For 11 crystals of space group Fm-3m, the bulk moduli were calculated with LDA using the unnamed plane-wave code and are given below. The mean atomic mass requires no calculation, as the formula determines it.

| crystal | bulk modulus (GPa) | mean atomic mass (u) |
|---|---|---|
| Mg | 39 | 24.30 |
| Cs2GeF6 | 24 | 50.27 |
| K2PtCl6 | 25 | 54.00 |
| GeSe | 71 | 75.80 |
| Rb2SnBr6 | 20 | 85.45 |
| Y | 46 | 88.91 |
| Cd | 69 | 112.41 |
| LaBi | 56 | 173.94 |
| Hf | 116 | 178.49 |
| Ta | 211 | 180.95 |
| Re | 403 | 186.21 |

A higher bulk modulus mostly goes with a higher mean atomic mass. The trend does not hold for Mg and Rb2SnBr6. Although the bulk modulus of Mg is higher (39 GPa versus 20 GPa), its mean atomic mass, 24.30 u, is lower than that of Rb2SnBr6, 85.45 u. GeSe and Y break the trend as well: the bulk modulus of GeSe is higher (71 GPa against 46 GPa), while its mean atomic mass is lower (75.80 u against 88.91 u). Among these crystals, the bulk modulus of Re is highest, at 403 GPa. That of Rb2SnBr6 is lowest, at 20 GPa.